The table gives electron affinity, ionisation energy and mean nearest-neighbour distance for 8 films with (110) faces, calculated with PBEsol in VASP.

| crystal | crystal structure | film | electron affinity (eV) | ionisation energy (eV) | mean nearest-neighbour distance (Å) |
|---|---|---|---|---|---|
| MgCdS2(110) | P4/mmm | 13.3 Å | 4.7 | 4.81 | 2.606 |
| Al5In2N7(110) | – | 11 Å, In at the surface | 4.2 | 4.60 | 1.908 |
| Cs2SnCl6(110) | Fm-3m | 3.7 Å | 3.9 | 7.01 | 2.669 |
| CsI(110) | rock salt | 13.5 Å | 1.6 | 5.14 | 3.753 |
| AlSb(110) | zinc blende | 8.7 Å | 4.2 | 4.89 | 2.659 |
| BaSrO2(110) | P4/mmm | 8.0 Å | 1.1 | 3.05 | 2.570 |
| GaAlN2(110) | – | 10 Å, Al at the surface | 3.7 | 4.40 | 2.047 |
| NbN(110) | I4_1md | 6.1 Å | 2.9 | 2.97 | 2.120 |

The largest mean nearest-neighbour distance is that of CsI(110), at 3.753 Å, and the smallest is that of Al5In2N7(110), at 1.908 Å. As a rule, though not in every case, the crystals with a higher ionisation energy also have a larger mean nearest-neighbour distance. The tendency fails for Al5In2N7(110) and BaSrO2(110): ionisation energy 4.60 eV against 3.05 eV, mean nearest-neighbour distance 1.908 Å against 2.570 Å. The crystal with the higher ionisation energy, Al5In2N7(110), has the smaller mean nearest-neighbour distance.